The volume per atom and density of crystals that contain phosphorus, as calculated

All values in the table come from r2SCAN+D3(BJ) calculations in VASP 6.6.1, and they cover the volume per atom and density of 8 crystals that contain phosphorus.

```
crystal           volume per atom (Å³)  density (g/cm³)
HgPSe3 (C2/c)                     25.5             6.10
InGeP (P6_3/mmc)                  21.9             5.51
AlGa7As6P2 (R3)                   20.1             5.30
GaIn2AsP2 (P3m1)                  24.4             4.95
PI3 (R-3)                         39.6             4.32
AlBPN (R3m)                       11.3             3.03
SiP2C (Pmn2_1)                    14.5             2.91
B3PN2 (Amm2)                      11.2             2.26
```

Of all the crystals here, HgPSe3 has the highest density (6.10 g/cm³) and B3PN2 the lowest (2.26 g/cm³). On the whole, the volume per atom rises with the density in this table. InGeP doesn't follow this. Its density is higher than that of PI3 (5.51 g/cm³ against 4.32 g/cm³), yet its volume per atom, 21.9 Å³, is smaller than the 39.6 Å³ of PI3. Mean atomic mass in u, divided by volume per atom in Å³, gives the density once you multiply by 1.6605 to convert to g/cm³.